The calculations covered 7 crystals that contain niobium. They were done in UPET 0.3.1 with PET-OMat-S. The table records the elastic constant C11, elastic constant C12, Young's modulus and mean nearest-neighbour distance for each.

```
crystal     structure  C11 (GPa)  C12 (GPa)  Young's modulus (GPa)  mean nearest-neighbour distance (Å)
NbVSi2           R-3m     226.06     114.42                 131.95                                 2.48
NbSi3N4         Pm-3m     305.95     103.71                 161.54                                 2.17
NbAlRhRu         P4mm     276.19     152.43                 194.15                                 2.64
Ta2NbC3         P-62c     380.47     192.65                 313.73                                 2.15
NbAlCN         P4/mmm     471.18     110.53                 321.35                                 2.18
Hf2Nb2AlN5     I4/mmm     475.23     232.92                 378.46                                 2.14
NbCr4MoC6       P-6m2     581.11     155.33                 562.01                                 2.08
```

We saw a tendency in the table. Where the mean nearest-neighbour distance was larger, the elastic constant C11 was mostly lower. NbAlRhRu went against this. Its mean nearest-neighbour distance was larger than that of NbVSi2 (2.64 Å against 2.48 Å). Yet its elastic constant C11 was higher: 276.19 GPa against 226.06 GPa.

NbAlRhRu had the largest mean nearest-neighbour distance in the table, 2.64 Å. NbCr4MoC6 had the smallest, 2.08 Å. The mean nearest-neighbour distance was almost equal for NbSi3N4 (2.17 Å) and NbAlCN (2.18 Å). The elastic constant C11 was not: 305.95 GPa and 471.18 GPa.